# Values of distance to the site's neighbours and maximum gap near the Fermi level in point defects in crystals that contain selenium

Calculations with r2SCAN in VASP supplied the distance to the site's neighbours and maximum gap near the Fermi level of the 19 point defects in crystals that contain selenium shown in the table.

| crystal | crystal structure | defect | mean distance to neighbours (Å) | max. gap near the Fermi level (eV) |
|---|---|---|---|---|
| Pb5SeS4 | Immm | 25% P | 2.9255 | 0.2 |
| Zn5Te2Se2S | Imm2 | 20% Ga | 2.4751 | 0.3 |
| Pb5Se4S | Immm | 25% P | 2.9452 | 0.3 |
| MgHgSe2 | P3m1 | 5.56% Sb | 2.7678 | 0.4 |
| SnPbTeSe | R3m | 25% Cl | 3.1532 | 0.5 |
| Zn4Cd4Te5Se3 | Pm | 12.5% Ga | 2.7391 | 0.5 |
| LuTlSe2 | R-3m | 25% P | 2.7916 | 0.5 |
| ZrSe2 | P2_1/c | 25% Ta | 2.6705 | 0.5 |
| Cd3TeSe2 | P6_3mc | Zn-doped, cell of 36 atoms | 2.5093 | 0.6 |
| Sn4Se3S5 | R3m | 25% Ga | 2.5309 | 0.6 |
| SnSeS | C2 | Ti-doped, cell of 24 atoms | 2.5724 | 0.6 |
| AlGaAg2Se4 | I-4 | Sn-doped, cell of 32 atoms | 2.6903 | 0.7 |
| Cd3SeS2 | P3m1 | 16.7% As | 2.5897 | 0.8 |
| Zn2TeSe | R3m | Sb-doped, cell of 28 atoms | 2.9304 | 0.9 |
| ZnCd3Se2S2 | P3m1 | I-doped, cell of 32 atoms | 2.9803 | 1.0 |
| WSeS | – | 25% Bi, sheet | 2.8769 | 1.1 |
| InSe | – | Sn-doped, sheet, cell of 32 atoms | 2.7937 | 1.1 |
| Zn3CdTe2Se2 | Pm | P-doped, cell of 32 atoms | 2.3584 | 1.2 |
| CaSe | rock salt | Cu-doped, cell of 32 atoms | 2.8440 | 2.4 |

- SnPbTeSe with 25% Cl shows the largest distance to the site's neighbours in the table (3.1532 Å), while P-doped Zn3CdTe2Se2 shows the smallest distance to the site's neighbours (2.3584 Å).
- Across the table, the distance to the site's neighbours and the maximum gap near the Fermi level vary without a recognizable connection.
- The mean distance to the site's neighbours is 3.0080 Å for the 3 crystals that contain lead and 2.6950 Å for all other crystals in the table.